**Results for crystals of space group Cm that contain sulfur: densities of states near the Fermi level**

I ran LDA calculations in FLEUR for 6 crystals of space group Cm that contain sulfur, and the table gives the resulting densities of states near the Fermi level. Structural relaxation was carried out separately, with r2SCAN+D3(BJ), prior to these calculations. The mean atomic mass follows from the formula alone and was not calculated.

| crystal | mean atomic mass (u) | DOS within 0.2 eV of the Fermi level (states/eV per atom) |
|---|---|---|
| TiMoS4 | 45.34 | 0.627 |
| HfMoS4 | 67.11 | 0.561 |
| WSnS4 | 71.80 | 0.357 |
| ZrSnSe2S2 | 72.00 | 0.225 |
| Zr2TiSe5S | 73.03 | 0.117 |
| ReWS4 | 83.05 | 0.463 |

On the whole, the density of states near the Fermi level runs against the mean atomic mass: where the mean atomic mass is higher, the density of states near the Fermi level is usually lower. Compare ReWS4 with ZrSnSe2S2. The mean atomic mass is 83.05 u for ReWS4 and 72.00 u for ZrSnSe2S2, so it is higher for ReWS4, yet the density of states near the Fermi level of ReWS4, 0.463 states/eV per atom, is higher than the 0.225 states/eV per atom of ZrSnSe2S2.